Using CP2K at the PBE level, we calculated the work function and density of states near the Fermi level of 19 films with (010) faces that contain carbon. The table summarizes the results. The crystal structures were relaxed beforehand with PBEsol.

```
crystal           crystal structure    film  work function (eV)  DOS within 0.2 eV of the Fermi level (states/eV per atom)
TaNbC2(010)                    R-3m   7.9 Å               3.972                                                       0.48
MoSi2C3(010)                   Imm2   9.6 Å               5.254                                                       0.34
Ta2VC3(010)                    Immm   8.7 Å               3.895                                                       0.35
Hf2TiMoC4(010)                 C2/m   6.3 Å               3.659                                                       0.40
Si3GeC(010)                      Cm   5.3 Å               4.665                                                       0.25
Hf2Ta3C5(010)                  Immm   6.8 Å               3.612                                                       0.20
Si4GeC(010)                    Imm2   5.4 Å               5.230                                                       0.45
Ti2Al2CN(010)                  Imm2   4.2 Å               3.737                                                       0.65
Hf2TiC3(010)                   Cmmm  20.3 Å               4.303                                                       0.13
Zr4CN3(010)                    C2/m   6.4 Å               3.368                                                       0.65
Hf4CN(010)                     Cmmm   3.8 Å               3.630                                                       0.92
HfTa2Nb2C5(010)                  Cm   6.7 Å               3.425                                                       0.30
Ti2NbW3C6(010)                 C2/m   4.6 Å               4.210                                                       0.51
Ta4VC5(010)                    Immm   4.4 Å               3.483                                                       0.39
TaNbCS(010)                    Imm2   9.5 Å               4.611                                                       0.52
Ti2Nb3CN4(010)                 Immm   8.6 Å               3.123                                                       0.38
ZrHfC2(010)                    Pmmn   7.0 Å               3.890                                                       0.17
SiGe3SnPb2C(010)               Amm2   8.3 Å               4.315                                                       0.30
TaWC2(010)                     C2/m   7.8 Å               4.440                                                       0.44
```

The highest density of states near the Fermi level belongs to Hf4CN(010) (0.92 states/eV per atom), the lowest to Hf2TiC3(010) (0.13 states/eV per atom). The work function and the density of states near the Fermi level show no clear relation in this table. The 4 crystals that contain nitrogen have a mean density of states near the Fermi level of 0.65 states/eV per atom, the others one of 0.35 states/eV per atom.